### Computed mean nearest-neighbour distance, formation energy and band gap of selected crystals of space group Cm that contain selenium

We report calculated mean nearest-neighbour distance, formation energy and band gap for 15 crystals of space group Cm that contain selenium. Calculations used rev-vdW-DF2 in Quantum ESPRESSO.

| crystal | mean nearest-neighbour distance (Å) | formation energy (eV/atom) | band gap (eV) |
|---|---|---|---|
| Sb3AsSeS2 | 2.44 | −0.0574 | 0.00 |
| Pt2Se3S | 2.48 | −0.3941 | 0.00 |
| HfWSe4 | 2.58 | −0.7734 | 0.00 |
| Sb4Te5Se | 2.86 | −0.1068 | 0.00 |
| Hf2TeSeS2 | 2.62 | −1.3896 | 0.00 |
| Al3AsSeS2 | 2.34 | −0.4217 | 0.00 |
| In6Sn3Te11Se | 2.95 | −0.2788 | 0.00 |
| Mo4Te5SeS2 | 2.56 | −0.4431 | 0.29 |
| Ge2Sb4Te5Se3 | 2.89 | −0.1530 | 0.34 |
| Sn3Bi6Te11Se | 3.08 | −0.2608 | 0.38 |
| Mo4Te5Se3 | 2.63 | −0.3707 | 0.48 |
| Mo4Te2SeS5 | 2.47 | −0.7647 | 0.62 |
| Ge8Se7S | 2.56 | −0.2539 | 0.74 |
| Mo3TeSe5 | 2.56 | −0.5961 | 0.81 |
| Tl3AsSeS2 | 2.63 | −0.3570 | 0.86 |

- Mean nearest-neighbour distance and band gap show no systematic correlation here.
- Hf2TeSeS2 and Tl3AsSeS2 have nearly equal mean nearest-neighbour distance (2.62 Å and 2.63 Å) but clearly different band gap (0.00 eV and 0.86 eV).
- The 4 crystals that contain molybdenum have a mean band gap of 0.55 eV, against 0.21 eV for the remainder.